Table of computed substitution energy and density of states near the Fermi level for germanium-doped crystals

Below we give the substitution energy and density of states near the Fermi level for 16 germanium-doped crystals, as calculated with PBEsol in GPAW.

| crystal | crystal structure | defect | substitution energy (eV) | DOS within 0.4 eV of the Fermi level (states/eV per atom) |
|---|---|---|---|---|
| Li9Al4 | C2/m | Ge-doped, cell of 26 atoms | -0.7 | 0.242 |
| BaSrSi4 | P2/m | Ge-doped, cell of 24 atoms | -0.1 | 0.282 |
| SrAl4 | I4/mmm | Ge-doped, cell of 25 atoms | -0.1 | 0.296 |
| Li2GaAu | F-43m | Ge-doped, cell of 32 atoms | 0.0 | 0.297 |
| Na2Mn2SbAs | P4mm | Ge-doped, cell of 24 atoms | 0.1 | 0.618 |
| AlRu | P4/mmm | Ge-doped, −2.4% biaxial strain in the (001) plane, cell of 32 atoms | 0.2 | 0.676 |
| Ti3TaSi4 | Pmmm | Ge-doped, cell of 32 atoms | 0.3 | 0.590 |
| HfVSi | P4/nmm | Ge-doped, cell of 24 atoms | 0.3 | 0.478 |
| NbSi2 | I4/mmm | Ge-doped, cell of 27 atoms | 0.3 | 0.340 |
| Co3Sn2S2 | R-3m | Ge-doped, cell of 28 atoms | 0.4 | 0.537 |
| Al2Ru | P4/mmm | Ge-doped, cell of 24 atoms | 0.5 | 0.376 |
| Al2Pt | antifluorite | Ge-doped, cell of 24 atoms | 0.6 | 0.381 |
| WMoSi4 | P2_1/m | Ge-doped, cell of 24 atoms | 0.7 | 0.129 |
| AlCu | C2/m | Ge-doped, cell of 30 atoms | 0.7 | 0.227 |
| CsBi2 | cubic Laves | Ge-doped, cell of 24 atoms | 0.7 | 0.475 |
| Mg2AsH | P4/mmm | Ge-doped, cell of 32 atoms | 1.4 | 0.126 |

The highest substitution energy belongs to Ge-doped Mg2AsH (1.4 eV) and the lowest substitution energy to Ge-doped Li9Al4 (-0.7 eV). Across the table, the density of states near the Fermi level gives no clear indication of the substitution energy.

All defects are neutral, and their energies refer to atoms exchanged with the pure elements.